A table of density, lattice parameter a and band gap for crystals of space group Im-3m that contain lead

Here we summarize r2SCAN calculations in VASP 6.6.1 of the density, lattice parameter a and band gap for 12 crystals of space group Im-3m that contain lead. The mean atomic mass is not a result of the calculations. It follows directly from the formula.

| crystal | density (g/cm³) | a (Å) | band gap (eV) | mean atomic mass (u) |
|---|---|---|---|---|
| In3Pd12Pb | 11.649 | 8.048 | 0.0 | 114.29 |
| InPd12Pb3 | 12.487 | 8.121 | 0.0 | 125.84 |
| SrCa3Pb12 | 9.238 | 9.894 | 0.0 | 168.39 |
| Sr3CaPb12 | 9.303 | 9.986 | 0.0 | 174.33 |
| Cs4Sn3PbBr12 | 4.247 | 11.711 | 0.9 | 102.69 |
| Cs4SnPb3Br12 | 4.486 | 11.820 | 1.6 | 111.54 |
| Cs4GePb3Br12 | 4.549 | 11.684 | 1.7 | 109.24 |
| Cs4CdPb3Br12 | 4.638 | 11.679 | 2.0 | 111.22 |
| CsRb3Pb4Br12 | 4.348 | 11.847 | 2.0 | 108.85 |
| Cs3RbPb4Br12 | 4.518 | 11.864 | 2.0 | 113.59 |
| Cs4Cd3PbBr12 | 4.713 | 11.277 | 2.4 | 101.75 |
| Cs4CaPb3Br12 | 4.377 | 11.776 | 2.8 | 107.61 |

As a rule, the density is lower where the lattice parameter a is larger, with some exceptions. The trend does not hold for Cs3RbPb4Br12 and Cs4Sn3PbBr12. With 11.864 Å against 11.711 Å, Cs3RbPb4Br12 has the larger lattice parameter a, and still its density, at 4.518 g/cm³, is higher than that of Cs4Sn3PbBr12, at 4.247 g/cm³. Taking only the 8 crystals that contain bromine, the mean density is 4.484 g/cm³. The remaining crystals average 10.669 g/cm³.